I used FLEUR MaX-R8.1 with PBEsol to calculate the minimum direct gaps of the 6 crystals of space group Pn-3m in this table. Structure relaxation was done earlier, with r2SCAN. Mean atomic mass is taken from the formula and is not an output of the runs.

\begin{tabular}{lrr}
\hline
crystal & minimum direct gap (eV) & mean atomic mass (u) \\
\hline
Cu2O & 0.5 & 47.7 \\
Mg3Sb2 & 0.4 & 63.3 \\
Au2S & 2.0 & 142.0 \\
Ag2S & 1.5 & 82.6 \\
Cu2Se & 1.6 & 68.7 \\
Mg3As2 & 0.7 & 44.6 \\
\hline
\end{tabular}

Of all entries, Au2S comes out with the largest minimum direct gap (2.0 eV). The smallest minimum direct gap is that of Mg3Sb2, at 0.4 eV. Sorting by minimum direct gap roughly sorts by mean atomic mass too, since larger minimum direct gaps tend to come with higher mean atomic masses. An exception is Mg3As2: its minimum direct gap is larger than that of Mg3Sb2 (0.7 eV against 0.4 eV), yet its mean atomic mass is lower (44.6 u against 63.3 u).